## Computed band gap and volume per atom for crystals that contain titanium

What we had here were 7 crystals that contain titanium, and for each of them we calculated the band gap and volume per atom with PBE+U, using Quantum ESPRESSO.

```
crystal     structure  band gap (eV)  volume per atom (Å³)
TiO2           P3_121           3.56                  20.3
BaSrHfTiO6      F-43m           2.75                  13.6
SrTiO3         I4/mcm           2.31                  12.4
HfTiGe2O8       I-4m2           2.91                  11.5
HfTiSiGeO8      I-4m2           2.80                  11.0
HfTiSi2O8       I-4m2           2.72                  10.6
Li2TiSiO5      P4/nmm           3.65                  10.5
```

We looked for a link between band gap and volume per atom and, for these crystals, did not find a clear one. Looking down the volume per atom column, TiO2 came out on top with 20.3 Å³, while Li2TiSiO5 was at the other end with 10.5 Å³.